Values of volume per atom and Debye temperature for a set of crystals that contain palladium

Below are the volume per atom and Debye temperature of 13 crystals that contain palladium. None of these numbers comes from experiment. They were all calculated in UPET at the PET-OMat-S level.

```
crystal,volume per atom (Å³),elastic Debye temperature (K)
ZrPdTe2S2 (P2/m),24.2,206
Pd4Ge2SnPb (P2_1),18.7,229
InNiPdSb (Pmn2_1),18.7,230
PdIrGe2 (P2_1/c),16.3,304
HfTiPd6 (P4/mmm),15.6,355
Cu3Pd3Sn2 (R3m),15.6,182
Pd2SiGe (P2_1),15.5,220
Ti2PdSi2 (P4/mbm),14.9,542
Co2PdSi6 (P-3m1),13.9,414
MnCo2Pd2 (R3m),13.4,335
Co2PdIrSi4 (Pm),13.2,439
Fe3Co4Pd (Pm),11.9,387
MnCo2Ni4Pd (Pmm2),11.6,433
```

Now compare Debye temperature and volume per atom. Crystals with a higher Debye temperature mostly have a smaller volume per atom. This is a tendency, not a strict rule. Here is a case that breaks the rule. Ti2PdSi2 has a Debye temperature of 542 K, Fe3Co4Pd one of 387 K. So the Debye temperature is higher for Ti2PdSi2. Its volume per atom is 14.9 Å³, though, and that is larger than 11.9 Å³ for Fe3Co4Pd. We see the same kind of exception for Pd4Ge2SnPb and Cu3Pd3Sn2. The Debye temperature is higher for Pd4Ge2SnPb (229 K) than for Cu3Pd3Sn2 (182 K). The volume per atom does not follow. It is larger for Pd4Ge2SnPb (18.7 Å³) than for Cu3Pd3Sn2 (15.6 Å³).